The table covers 7 crystals of three elements. Its columns give the bulk modulus and density. Every value comes from a calculation with PBE in Quantum ESPRESSO.

| crystal | structure | bulk modulus (GPa) | density (g/cm³) |
|---|---|---|---|
| PdPtSi | half-Heusler | 184.52 | 11.6 |
| MgCdO2 | P4/mmm | 135.61 | 5.9 |
| YTaO4 | I4_1/amd | 126.64 | 6.2 |
| LiIn2Pt | Heusler | 83.31 | 9.9 |
| LiAlC | P6_3/mmc | 72.06 | 2.1 |
| Y4PTe3 | Pm-3m | 68.55 | 5.8 |
| Mg3HgS4 | P3m1 | 53.77 | 3.5 |

Where the density is higher, the bulk modulus is mostly higher too. LiIn2Pt and MgCdO2 break the tendency. With 9.9 g/cm³, the density of LiIn2Pt is higher than the 5.9 g/cm³ of MgCdO2. Its bulk modulus, 83.31 GPa, is lower than the 135.61 GPa of MgCdO2.

For PdPtSi, the density is 11.6 g/cm³. No other crystal here reaches that. At the other end stands LiAlC, with 2.1 g/cm³. MgCdO2 and Y4PTe3 have nearly the same density, 5.9 g/cm³ and 5.8 g/cm³. Their bulk modulus differs clearly, 135.61 GPa against 68.55 GPa.